## Crystals of space group Amm2 that contain oxygen: formation energy and band gap

The table lists the formation energy and band gap of 7 crystals of space group Amm2 that contain oxygen, calculated with r2SCAN in VASP 6.6.1. The mean atomic mass is not a calculated result but follows from the formula.

| crystal | formation energy (eV/atom) | band gap (eV) | mean atomic mass (u) |
|---|---|---|---|
| Hf3TiO8 | -3.70 | 3.2 | 59 |
| KYHf2O6 | -3.57 | 4.6 | 58 |
| HfPbO3 | -2.86 | 3.1 | 87 |
| ZnCdSi4O10 | -2.42 | 3.3 | 28 |
| NbSn2BiO6 | -1.79 | 2.7 | 64 |
| MgSiSb2O8 | -1.77 | 1.6 | 35 |
| WMoS3O | -0.81 | 0.0 | 65 |

KYHf2O6 shows the largest band gap, 4.6 eV, while WMoS3O shows the smallest band gap, 0.0 eV. Crystals with a higher formation energy tend to have a smaller band gap. KYHf2O6 and Hf3TiO8 run against this tendency: KYHf2O6 has the higher formation energy (-3.57 eV/atom against -3.70 eV/atom), yet its band gap is larger (4.6 eV against 3.2 eV).